Computed mean nearest-neighbour distance, surface energy and minimum direct gap for films with (11-20) faces

Calculated values of the mean nearest-neighbour distance, surface energy and minimum direct gap are reported for 9 films with (11-20) faces. The unnamed code was used throughout, with r2SCAN+rVV10 as the method.

| crystal | crystal structure | film | mean nearest-neighbour distance (Å) | surface energy (J/m²) | minimum direct gap (eV) |
|---|---|---|---|---|---|
| NaCoO2(11-20) | R-3m | 7.2 Å | 1.9685 | 2.300 | 0.461 |
| In2O3(11-20) | R-3c | 11.0 Å | 2.0962 | 1.737 | 1.060 |
| MgZnO2(11-20) | R3m | 6.5 Å | 1.8984 | 1.474 | 2.348 |
| CaClF(11-20) | P6_3/mmc | 7.9 Å | 2.4072 | 0.705 | 6.115 |
| CdPbSeS(11-20) | R3m | 8.3 Å | 2.6021 | 0.411 | 2.186 |
| Pb5Te3Se2(11-20) | R-3m | 4.5 Å | 2.9262 | 0.340 | 1.541 |
| SnPb2Se3(11-20) | P-3m1 | 4.3 Å | 2.7802 | 0.314 | 1.660 |
| HgZnTe2(11-20) | R3m | 9.0 Å | 2.6474 | 0.297 | 1.437 |
| Cs2TiBr3Cl3(11-20) | R3m | 7.4 Å | 2.6671 | 0.191 | 2.169 |

Among the crystals considered, Pb5Te3Se2(11-20) has the largest mean nearest-neighbour distance, at 2.9262 Å, while the smallest mean nearest-neighbour distance, 1.8984 Å, is obtained for MgZnO2(11-20). On the whole, crystals with a larger mean nearest-neighbour distance are found to have a lower surface energy. A deviation is observed for Pb5Te3Se2(11-20) compared with HgZnTe2(11-20). Its mean nearest-neighbour distance is larger (2.9262 Å against 2.6474 Å), but its surface energy (0.340 J/m²) is higher than that of HgZnTe2(11-20) (0.297 J/m²).